# Computed effective electron mass and mean nearest-neighbour distance for a set of single layers

Calculated values of effective electron mass and mean nearest-neighbour distance are given for 8 single layers. All calculations were carried out in SIESTA 5.4.2 at the WC level.

```json
[
  {"crystal": "PdSeO3", "electron mass (mₑ)": 1.741, "mean nearest-neighbour distance (Å)": 1.83},
  {"crystal": "PbSeO3", "electron mass (mₑ)": 0.494, "mean nearest-neighbour distance (Å)": 1.93},
  {"crystal": "ZnCl2", "electron mass (mₑ)": 0.629, "mean nearest-neighbour distance (Å)": 2.46},
  {"crystal": "MgCl2", "electron mass (mₑ)": 0.391, "mean nearest-neighbour distance (Å)": 2.52},
  {"crystal": "MnCl2", "electron mass (mₑ)": 1.301, "mean nearest-neighbour distance (Å)": 2.52},
  {"crystal": "MgSnSeS", "electron mass (mₑ)": 0.211, "mean nearest-neighbour distance (Å)": 2.57},
  {"crystal": "CdCl2", "electron mass (mₑ)": 0.486, "mean nearest-neighbour distance (Å)": 2.64},
  {"crystal": "PbBi2Se4", "electron mass (mₑ)": 0.113, "mean nearest-neighbour distance (Å)": 2.95}
]
```

The mean nearest-neighbour distance ranges from 1.83 Å for PdSeO3 to 2.95 Å for PbBi2Se4. The mean nearest-neighbour distance and the effective electron mass largely run in opposite directions: the larger the effective electron mass, the smaller the mean nearest-neighbour distance in most cases. One deviation is found for MnCl2 and PbSeO3. The effective electron mass is 1.301 mₑ for MnCl2 and 0.494 mₑ for PbSeO3, while the mean nearest-neighbour distance is 2.52 Å and 1.93 Å, so the mean nearest-neighbour distance of MnCl2 is larger despite its larger effective electron mass.